# Calculated distance to the site's neighbours and change in volume per atom of point defects in crystals that contain titanium

Below are the distance to the site's neighbours and change in volume per atom of 12 point defects in crystals that contain titanium. None of these numbers comes from experiment. They were all calculated in UPET at the PET-OMAD-S level.

| crystal | crystal structure | defect | mean distance to neighbours (Å) | change in volume (%) |
|---|---|---|---|---|
| BaTiO3 | Amm2 | Na-doped, +1% biaxial strain in the (001) plane, cell of 30 atoms | 2.8364 | -1.13 |
| Zr2TiPdSi4 | Pm | 6.25% Ge | 2.8200 | 0.50 |
| TiTaAl6 | P4/mmm | Nb-doped, cell of 32 atoms | 2.8177 | 0.05 |
| TiAl3 | I4/mmm | 4.17% Hg | 2.8097 | 1.06 |
| TiNiSi2 | Pmn2_1 | 25% Hf | 2.7526 | 2.49 |
| HfTiSi4 | F222 | Zr-doped, cell of 36 atoms | 2.7388 | 0.23 |
| Ti2Si3Ge | C2 | 16.7% As | 2.7167 | 1.36 |
| TiS | NiAs type | P-doped, cell of 36 atoms | 2.4602 | 0.27 |
| Hf3TiCN3 | R3m | 8.33% B | 2.2302 | 1.15 |
| Hf2TiN3 | Immm | 10% Ta | 2.2053 | -0.54 |
| Hf3TiN4 | I4/mmm | C-doped, cell of 32 atoms | 2.1877 | 0.55 |
| TiWO5 | Pmn2_1 | 10% N | 1.8744 | 0.00 |

Look at the distance to the site's neighbours and change in volume per atom columns side by side. No clear trend appears in this set. A similar distance to the site's neighbours does not mean a similar change in volume per atom. Hf3TiCN3 with 8.33% B and Hf2TiN3 with 10% Ta show this. The distance to the site's neighbours is 2.2302 Å against 2.2053 Å, but the change in volume per atom is 1.15 % against -0.54 %. For Na-doped BaTiO3 the distance to the site's neighbours is 2.8364 Å. No crystal in the table goes above that. For TiWO5 with 10% N it is 1.8744 Å, and none goes below. Compare two groups. Group one: the 3 crystals that contain nitrogen, with a mean distance to the site's neighbours of 2.2077 Å. Group two: the rest, with 2.6474 Å.